**Calculated gap between filled and empty levels and defect formation energy for oxygen vacancies**

I calculated the gap between filled and empty levels and defect formation energy of 17 oxygen vacancies with r2SCAN, using the unnamed code, and the values are collected in the table below.

| crystal | crystal structure | defect | gap between filled and empty levels (eV) | defect formation energy (eV) |
|---|---|---|---|---|
| WO3 | P4/ncc | O vacancy (next to 1 W), cell of 31 atoms | 0.000 | 0.568 |
| BaSr2Ti3O9 | P-3m1 | O vacancy (site 2 of 2), cell of 29 atoms | 0.000 | 5.780 |
| Cd6SnO8 | Fm-3m | O vacancy (6-fold site), cell of 29 atoms | 0.000 | 3.460 |
| Ti3O | P-31c | O vacancy (site 2 of 2), cell of 47 atoms | 0.000 | −0.112 |
| Ta3NbN4O4 | Cm | O vacancy (site 4 of 4), cell of 35 atoms | 0.403 | 6.076 |
| PbTiO3 | P2_1/m | O vacancy (1-fold site), cell of 29 atoms | 1.111 | 5.022 |
| TaAlO4 | Pbcn | O vacancy (next to 2 Al and 1 Ta), cell of 47 atoms | 1.164 | 7.248 |
| SnO2 | P4_2/nmc | O vacancy, cell of 23 atoms | 1.672 | 0.876 |
| Mg2ZnCdO4 | Pmm2 | O vacancy (site 2 of 4), cell of 31 atoms | 2.405 | 5.484 |
| Al2GaInO6 | R3 | O vacancy (3-fold site), cell of 39 atoms | 2.662 | 6.080 |
| Mg2GeSnO6 | R3 | O vacancy (site 2 of 2), cell of 39 atoms | 2.716 | 5.233 |
| Si2GeSnO8 | Cmmm | O vacancy (next to 1 O, 2 Si and 1 Sn), cell of 23 atoms | 3.047 | 4.150 |
| Al3GaO6 | Cm | O vacancy (site 5 of 6), cell of 39 atoms | 3.075 | 7.056 |
| Ge2SnO6 | C2 | O vacancy (site 3 of 3), cell of 35 atoms | 3.098 | 3.397 |
| Na3InP2O8 | C2/m | O vacancy (site 1 of 3), cell of 41 atoms | 3.631 | 4.778 |
| KClO3 | R3m | O vacancy, cell of 44 atoms | 3.896 | 1.125 |
| SiO2 | P6_322 | O vacancy (site 2 of 2), cell of 35 atoms | 5.924 | 1.180 |

I get the highest defect formation energy for the O vacancy in TaAlO4 (7.248 eV) and the lowest defect formation energy for the O vacancy in Ti3O (−0.112 eV). Gap between filled and empty levels and defect formation energy don't seem to be connected here in any obvious way. Among the 3 crystals that contain aluminium, the mean defect formation energy is 6.795 eV, compared with 3.358 eV for the remaining ones.

For the defect energies, atoms are exchanged with the pure elements, and the defects carry no charge.